**Table of mean nearest-neighbour distance and band gap for crystals of space group Cm that contain oxygen**

Each row gives the mean nearest-neighbour distance and band gap of one of 13 crystals of space group Cm that contain oxygen, as calculated with rVV10 in the unnamed code.

| crystal | mean nearest-neighbour distance (Å) | band gap (eV) |
|---|---|---|
| Cd3Sn5O8 | 2.15 | 0.4 |
| NbO2 | 2.04 | 0.0 |
| CdSnO2 | 2.20 | 0.8 |
| W3Te5O | 2.47 | 0.7 |
| CrW2MoO12 | 1.75 | 1.2 |
| V2MoO8 | 1.74 | 1.0 |
| GeSn3O4 | 2.10 | 1.4 |
| Ge7SnO8 | 1.97 | 1.3 |
| SnPbO2 | 2.21 | 1.4 |
| Mg3GeO4 | 2.04 | 2.0 |
| CuSnO2 | 1.98 | 0.0 |
| GePb3O4 | 2.15 | 1.5 |
| Cd5Ge3O8 | 2.02 | 0.0 |

For the 3 crystals that contain cadmium, the mean band gap is 0.4 eV, against 1.1 eV for the others. No clear link between band gap and mean nearest-neighbour distance appears here.